**Calculated density of states near the Fermi level, density and mean nearest-neighbour distance across crystals that contain palladium**

The values of density of states near the Fermi level, density and mean nearest-neighbour distance in the table come from PBEsol calculations in VASP 6.6.1 on 11 crystals that contain palladium. Unlike the other columns, the mean atomic mass depends only on the formula.

<table>
<tr><th>crystal</th><th>structure</th><th>mean atomic mass (u)</th><th>DOS within 0.2 eV of the Fermi level (states/eV per atom)</th><th>density (g/cm³)</th><th>mean nearest-neighbour distance (Å)</th></tr>
<tr><td>AuPd2</td><td>Cmcm</td><td>136.6</td><td>1.250</td><td>14.805</td><td>2.7750</td></tr>
<tr><td>Pd2Pt2GeSn</td><td>Pmmm</td><td>132.4</td><td>0.274</td><td>12.488</td><td>2.5332</td></tr>
<tr><td>AgAuPd2</td><td>Pmm2</td><td>129.4</td><td>0.546</td><td>13.752</td><td>2.7860</td></tr>
<tr><td>AgPd</td><td>Pm</td><td>107.1</td><td>0.540</td><td>11.496</td><td>2.7720</td></tr>
<tr><td>NiPd2PtGe2</td><td>P-4m2</td><td>102.0</td><td>0.170</td><td>11.713</td><td>2.4355</td></tr>
<tr><td>LiPdSn2</td><td>Heusler</td><td>87.7</td><td>0.456</td><td>7.826</td><td>2.8914</td></tr>
<tr><td>Ni5Pd2Pt</td><td>P4/mmm</td><td>87.7</td><td>1.602</td><td>11.988</td><td>2.5420</td></tr>
<tr><td>NiPd2IrSi4</td><td>Pm</td><td>72.0</td><td>0.231</td><td>8.666</td><td>2.3675</td></tr>
<tr><td>PdCu3N</td><td>Pm-3m</td><td>62.2</td><td>0.098</td><td>9.239</td><td>2.0702</td></tr>
<tr><td>CoPdSi4</td><td>R-3m</td><td>46.3</td><td>0.177</td><td>5.491</td><td>2.3165</td></tr>
<tr><td>Ti3PdSi4</td><td>Pm</td><td>45.3</td><td>0.691</td><td>5.179</td><td>2.4598</td></tr>
</table>

The density of states near the Fermi level reaches its maximum for Ni5Pd2Pt (1.602 states/eV per atom) and its minimum for PdCu3N (0.098 states/eV per atom). A larger mean nearest-neighbour distance tends to go with a higher density of states near the Fermi level in this set. An exception is LiPdSn2, whose mean nearest-neighbour distance of 2.8914 Å is larger than that of Ni5Pd2Pt (2.5420 Å), while its density of states near the Fermi level, 0.456 states/eV per atom, is lower than that of Ni5Pd2Pt, 1.602 states/eV per atom. AgPd and Ti3PdSi4 likewise break the pattern. AgPd shows the larger mean nearest-neighbour distance, 2.7720 Å compared with 2.4598 Å, but its density of states near the Fermi level is lower, at 0.540 states/eV per atom compared with 0.691 states/eV per atom for Ti3PdSi4. Pd2Pt2GeSn and Ni5Pd2Pt have nearly the same mean nearest-neighbour distance (2.5332 Å and 2.5420 Å) but clearly different values of the density of states near the Fermi level (0.274 states/eV per atom and 1.602 states/eV per atom).